Crystals that contain gallium: band gap, effective electron mass and effective hole mass

The table below lists the band gap, effective electron mass and effective hole mass of 14 crystals that contain gallium, all calculated with GLLB-SC in GPAW. The crystal structures were relaxed beforehand with PBEsol, a different method from the one used for these values.

```
crystal             band gap (eV)  electron mass (mₑ)  hole mass (mₑ)
ScGaO3 (P6_3/mmc)             5.4               0.425           1.355
GaIn2P3 (P3m1)                1.3               0.110           0.203
Al5GaN6 (P3m1)                5.4               0.320           0.896
LiGaO2 (Pna2_1)               6.1               0.464           1.313
Cs2LiGaH4F2 (C2/m)            5.2               0.679           1.367
ScAlGa2N4 (P-42m)             4.3               0.275           1.827
Ga2O3 (Cmc2_1)                5.3               0.390           2.365
Ga3AlAs4 (I-42m)              1.5               0.075           0.159
AlGa2P3 (P3m1)                2.6               0.389           0.283
AlGaCu2Se4 (I-4)              1.7               0.124           0.307
YScGaN3 (P3m1)                2.3               0.421           0.710
GaInP2 (P-4m2)                1.9               0.117           0.219
GaAl3N4 (P-43m)               5.4               0.299           0.679
Al4GaInAs6 (P3m1)             1.3               0.107           0.282
```

A larger band gap is usually found in the crystals with a larger effective electron mass, although not in every case. The tendency does not hold for YScGaN3 and GaAl3N4. The effective electron mass of YScGaN3 is larger, 0.421 mₑ compared with 0.299 mₑ, but its band gap, 2.3 eV, is smaller than that of GaAl3N4, 5.4 eV.